# Point defects in crystals that contain arsenic, calculated maximum shift of a host atom and outward shift of the neighbours

The table lists maximum shift of a host atom and outward shift of the neighbours for 10 point defects in crystals that contain arsenic. All values were calculated with PET-OMat-S in UPET.

```
crystal	crystal structure	defect	max. shift of a host atom (Å)	mean outward shift of neighbours (Å)
GaIn3As3P	R3m	In-on-P antisite, cell of 32 atoms	0.221	0.17
NbAs2	C2/m	As-on-Nb antisite, cell of 36 atoms	0.162	0.08
Ca3As2P	P-62m	As-on-P antisite, cell of 36 atoms	0.062	0.06
AlGa3InAs5	Cm	Ga-on-As antisite (next to 1 Al, 2 Ga and 1 In), cell of 30 atoms	0.095	0.00
Al2Ga2As3P	Cm	As vacancy (site 3 of 3), cell of 31 atoms	0.445	-0.14
AlInAs2	Pmn2_1	Al-on-In antisite, cell of 32 atoms	0.152	-0.15
ZnSnAsP	P3m1	As vacancy, cell of 35 atoms	0.351	-0.15
GaAlAs2	Cm	As vacancy (site 2 of 4), cell of 31 atoms	0.521	-0.16
GaInAs2	R3m	In vacancy, cell of 27 atoms	0.427	-0.36
Al2SbAs	P-4m2	Sb vacancy, cell of 31 atoms	0.656	-0.43
```

The largest outward shift of the neighbours is found for the In-on-P antisite in GaIn3As3P, with 0.17 Å. The smallest is found for the Sb vacancy in Al2SbAs, with −0.43 Å. The maximum shift of a host atom and the outward shift of the neighbours tend to move in opposite directions in this table. Compare the In-on-P antisite in GaIn3As3P with the Ga-on-As antisite in AlGa3InAs5. The maximum shift of a host atom is 0.221 Å for the In-on-P antisite in GaIn3As3P and 0.095 Å for the Ga-on-As antisite in AlGa3InAs5. The outward shift of the neighbours is 0.17 Å for the In-on-P antisite in GaIn3As3P and 0.00 Å for the Ga-on-As antisite in AlGa3InAs5, so the In-on-P antisite in GaIn3As3P has the larger outward shift of the neighbours despite its larger maximum shift of a host atom.